**Computed volume per atom and density across crystals of space group P4/nmm**

Calculated volume per atom and density are given for 11 crystals of space group P4/nmm, using optB86b-vdW as implemented in VASP. The mean atomic mass is not a calculated result but follows from the formula.

| crystal | volume per atom (Å³) | mean atomic mass (u) | density (g/cm³) |
|---|---|---|---|
| NaZnSb | 24.31 | 70.04 | 4.785 |
| Mn2Ni | 10.56 | 56.19 | 8.838 |
| SnO | 17.67 | 67.35 | 6.331 |
| TiAl | 16.34 | 37.42 | 3.802 |
| TiNi | 13.38 | 53.28 | 6.613 |
| NaMgAs | 22.86 | 40.74 | 2.959 |
| WO3 | 14.13 | 57.96 | 6.810 |
| PbO | 20.17 | 111.60 | 9.189 |
| GeO | 14.22 | 44.31 | 5.174 |
| NiRu2 | 12.68 | 86.94 | 11.388 |
| Co2Ni | 10.58 | 58.85 | 9.239 |

In general, volume per atom falls as density rises in this set. For PbO and TiNi, the trend is reversed: 9.189 g/cm³ against 6.613 g/cm³ in density, but 20.17 Å³ against 13.38 Å³ in volume per atom, so the volume per atom of PbO is larger. PbO is denser than TiNi despite its larger volume per atom because its atoms are heavier on average, 111.60 u against 53.28 u. Density is mean atomic mass divided by volume per atom, so the heavier atoms account for the difference. Among the 4 crystals that contain nickel, the mean density is 9.020 g/cm³. For all others it is 5.579 g/cm³.